# Crystals of four elements compared by density, formation energy and mean nearest-neighbour distance

We calculate the density, formation energy and mean nearest-neighbour distance of 14 crystals of four elements with r2SCAN+D3(BJ) in VASP 6.6.1 and collect the values in the table below. The mean atomic mass does not come from the calculations. It follows from the formula.

```
crystal             mean atomic mass (u)  density (g/cm³)  formation energy (eV/atom)  mean nearest-neighbour distance (Å)
InBiSb2Te6 (R3m)                  133.29            6.729                       −0.23                                3.019
HfSnTe2Se2 (Pm)                   118.39            6.663                       −0.74                                2.731
W2TeSe2S (P3m1)                   114.21            9.056                       −0.53                                2.526
GaIn3Se2S2 (Pm)                    79.53            4.950                       −0.69                                2.492
VPtTe2S2 (P2/m)                    94.22            6.942                       −0.56                                2.492
ZrWSe2S2 (Pm)                      82.85            6.445                       −1.05                                2.487
ZrHfTi2S8 (P2/m)                   51.83            4.144                       −1.70                                2.482
Al8Sb4AsP3 (I-4m2)                 54.42            3.663                       −0.39                                2.469
Ta3MoSeS7 (P3m1)                   78.52            6.715                       −1.16                                2.461
WMoTeS3 (Pm)                       83.93            6.974                       −0.78                                2.448
NbReW2S8 (Pmm2)                    75.27            6.960                       −0.93                                2.401
TaNbPdS6 (Cm)                      63.63            5.480                       −1.04                                2.398
VWMo2S8 (Imm2)                     56.93            5.355                       −1.03                                2.378
Ca2FeClO3 (P4/nmm)                 31.35            3.676                       −2.64                                2.176
```

A higher mean atomic mass tends to go with a larger mean nearest-neighbour distance. NbReW2S8 breaks the pattern relative to ZrHfTi2S8. Its mean atomic mass is higher (75.27 u against 51.83 u), and still its mean nearest-neighbour distance is smaller (2.401 Å against 2.482 Å).